### Crystals that contain oxygen compared by formation energy, mean nearest-neighbour distance and density

Tabulated are calculated formation energy, mean nearest-neighbour distance and density (SevenNet-0, SevenNet 0.13.0) for 11 crystals that contain oxygen. Mean atomic masses are taken from the formulas rather than computed.

```
crystal             formation energy (eV/atom)  mean nearest-neighbour distance (Å)  mean atomic mass (u)  density (g/cm³)
BaHfTi2O6 (R32)                          -2.92                                2.048                 50.75              6.8
CsNdTi2O6 (P4/mmm)                       -2.92                                2.139                 46.89              6.1
BaSrTa2O6 (Fm-3m)                        -2.90                                2.222                 68.28              8.2
BaSrHfSnO6 (F-43m)                       -2.83                                2.251                 61.81              7.1
Sr2ZrSnO6 (P4/mbm)                       -2.77                                2.198                 48.12              5.7
MgSiO3 (R3c)                             -2.62                                1.814                 20.08              3.9
Mg5ZnO6 (C2/m)                           -2.50                                2.123                 23.57              4.0
Si2GeSnO8 (P-4m2)                        -2.10                                1.651                 31.29              2.5
KCdGeO3F (P-6m2)                         -1.49                                1.985                 41.59              3.9
CsRbCu2O4 (Amm2)                         -1.03                                2.100                 51.18              3.9
Bi4PClO4 (C2/m)                          -0.96                                2.462                 96.63              8.6
```

The mean nearest-neighbour distance ranges from 1.651 Å for Si2GeSnO8 to 2.462 Å for Bi4PClO4. A larger mean nearest-neighbour distance tends to go with a higher density. Compared with BaHfTi2O6, Sr2ZrSnO6 has a larger mean nearest-neighbour distance, 2.198 Å against 2.048 Å, but a lower density, 5.7 g/cm³ against 6.8 g/cm³. Despite similar mean nearest-neighbour distances, 2.222 Å and 2.198 Å, the density of BaSrTa2O6 (8.2 g/cm³) differs clearly from that of Sr2ZrSnO6 (5.7 g/cm³).